# Calculated transverse speed of sound and lattice parameter b of crystals of space group Cmc2_1

Using Quantum ESPRESSO 7.5 and PBEsol, we calculated the transverse speed of sound and lattice parameter b for 12 crystals of space group Cmc2_1, and the table shows the results. The mean atomic mass is simply worked out from the formula, not calculated like the other properties.

| crystal | mean atomic mass (u) | transverse speed of sound (km/s) | b (Å) |
|---|---|---|---|
| Sc2AlN3 | 26.5 | 4.43 | 6.13 |
| Li2PbO3 | 44.8 | 1.94 | 5.63 |
| Al3As2N | 40.8 | 3.63 | 6.35 |
| Si2As2O | 44.4 | 2.84 | 6.31 |
| Li2AgI3 | 83.7 | 1.08 | 7.80 |
| Si2N2O | 20.0 | 5.77 | 5.52 |
| Cu2SiO3 | 33.9 | 2.05 | 5.16 |
| Al3P2N | 26.2 | 4.62 | 6.20 |
| Li2SnO3 | 30.1 | 2.57 | 5.60 |
| Ga3As2N | 62.2 | 3.09 | 6.40 |
| Al2O3 | 20.4 | 4.12 | 5.54 |
| Ti2N2O | 27.9 | 3.13 | 5.98 |

Of all the crystals here, Si2N2O has the highest transverse speed of sound (5.77 km/s) and Li2AgI3 the lowest (1.08 km/s). The mean atomic mass generally moves against the transverse speed of sound. Crystals with a higher transverse speed of sound mostly show a lower mean atomic mass, even if not all of them do. Ga3As2N and Cu2SiO3 go against this trend. Ga3As2N has the higher transverse speed of sound (3.09 km/s against 2.05 km/s), yet its mean atomic mass is higher, at 62.2 u against 33.9 u. The 3 crystals that contain lithium have a mean transverse speed of sound of 1.86 km/s, compared with 3.74 km/s for the rest. With 3.09 km/s and 3.13 km/s, Ga3As2N and Ti2N2O are almost twins in transverse speed of sound. Their mean atomic mass is another matter: 62.2 u for Ga3As2N, 27.9 u for Ti2N2O.